## Selected crystals of space group P2_1/m: calculated band gap and density

This table contains calculated band gap and density for 10 crystals of space group P2_1/m. Method: rev-vdW-DF2. Code: CP2K.

| crystal | band gap (eV) | density (g/cm³) |
|---|---|---|
| TiS3 | 0.3 | 3.25 |
| V2O5 | 1.5 | 3.73 |
| BaZrAl2O6 | 2.2 | 4.43 |
| Sn2TeSe | 0.5 | 5.83 |
| ReMoS4 | 0.0 | 6.30 |
| TiNi | 0.0 | 6.51 |
| HfTiTeSe3 | 0.0 | 6.55 |
| NbBiTe4 | 0.0 | 7.17 |
| ReMoSe4 | 0.0 | 7.83 |
| ReMoTe4 | 0.0 | 8.29 |

Extremes of density: maximum 8.29 g/cm³ (ReMoTe4), minimum 3.25 g/cm³ (TiS3). Crystals with a larger band gap tend to have a lower density. Counter to this, BaZrAl2O6 combines a larger band gap than TiS3 (2.2 eV against 0.3 eV) with a higher density (4.43 g/cm³ against 3.25 g/cm³). In the series ReMoS4 6.30 g/cm³, ReMoSe4 7.83 g/cm³, ReMoTe4 8.29 g/cm³, only one element changes, descending its group, and the density rises at every step.